Using r2SCAN calculations run in VASP 6.6.1, the density of states near the Fermi level and maximum atomic spin moment were determined for 12 films with (001) faces. The results are shown below. The geometries were taken from an earlier relaxation with PBEsol.

| crystal | crystal structure | film | DOS within 0.2 eV of the Fermi level (states/eV per atom) | max. spin moment of an atom (μB) |
|---|---|---|---|---|
| FeB(001) | Pnma | 9.9 Å | 0.5 | 2.506 |
| MnAlGe(001) | P4/nmm | 11.7 Å | 0.6 | 3.011 |
| FeNi(001) | – | 9 Å, Fe at the surface | 0.6 | 3.080 |
| MnP(001) | Pnma | 5.8 Å | 0.7 | 3.023 |
| TiAu2(001) | I4/mmm | 12.7 Å | 0.8 | 0.723 |
| MnFe2(001) | I4/mmm | 10.6 Å | 0.8 | 2.931 |
| Co3Ni2(001) | C2/m | 11.6 Å | 0.9 | 1.981 |
| Co4Ni(001) | Immm | 12.2 Å | 0.9 | 1.963 |
| NiCu(001) | – | 8 Å, Cu at the surface | 1.0 | 0.518 |
| Co2Ru(001) | C2/m | 11.4 Å | 1.0 | 1.988 |
| CoRu3(001) | C2/m | 13.7 Å | 1.1 | 1.670 |
| CoNi4(001) | C2/m | 10.5 Å | 1.2 | 1.914 |

The two ends of the range in density of states near the Fermi level are marked by CoNi4(001), with 1.2 states/eV per atom, and by FeB(001), with 0.5 states/eV per atom. The maximum atomic spin moment and the density of states near the Fermi level broadly move in opposite directions. Where the maximum atomic spin moment is larger, the density of states near the Fermi level is usually lower. A counterexample is provided by Co2Ru(001), whose maximum atomic spin moment of 1.988 μB is larger than the 0.723 μB of TiAu2(001), while its density of states near the Fermi level of 1.0 states/eV per atom is higher than that of TiAu2(001), which is 0.8 states/eV per atom. Another such case concerns MnP(001) and FeB(001). Of the two, MnP(001) has the larger maximum atomic spin moment, 3.023 μB as opposed to 2.506 μB. Even so, its density of states near the Fermi level is higher, with 0.7 states/eV per atom for MnP(001) and 0.5 states/eV per atom for FeB(001). Taking the 5 crystals that contain cobalt as one group, their mean density of states near the Fermi level comes to 1.0 states/eV per atom, against 0.7 states/eV per atom for all other crystals in the table.